For this exercise, the density of states near the Fermi level, work function and surface energy of 9 films with (001) faces were calculated with PBE, using VASP, and collected in the table below.

| crystal | crystal structure | film | DOS within 0.2 eV of the Fermi level (states/eV per atom) | work function (eV) | surface energy (J/m²) |
|---|---|---|---|---|---|
| ZrTi2N3(001) | Immm | 9.3 Å | 0.372 | 3.36 | 2.673 |
| Nb2MnSi6(001) | C222 | 19.6 Å | 0.424 | 3.83 | 1.941 |
| Ni2SiGe(001) | P2_1 | 14.1 Å | 0.466 | 4.49 | 0.686 |
| Ni2Ge(001) | Pnma | 14.6 Å | 0.538 | 4.48 | 1.543 |
| HfC(001) | rock salt | 7.0 Å | 0.164 | 3.88 | 1.763 |
| TiPt8(001) | I4/mmm | 7.9 Å | 1.036 | 5.23 | 2.039 |
| HfTiN2(001) | Pmmn | 18.7 Å | 0.469 | 3.66 | 2.729 |
| Fe(001) | bcc | 17.0 Å | 1.072 | 3.88 | 2.521 |
| TiMo(001) | P2_1/m | 15.2 Å | 1.299 | 3.41 | 2.215 |

The surface energy was highest for HfTiN2(001) and lowest for Ni2SiGe(001), with values of 2.729 J/m² and 0.686 J/m². When the crystals were compared by surface energy and by work function, a higher surface energy was mostly matched by a smaller work function. For TiPt8(001) compared with Ni2Ge(001), the tendency was reversed. The surface energy was 2.039 J/m² against 1.543 J/m², while the work function was 5.23 eV against 4.48 eV, so TiPt8(001) had the higher surface energy and still the larger work function. For the 4 entries that contain titanium, the mean surface energy came to 2.414 J/m², whereas the other entries gave 1.691 J/m².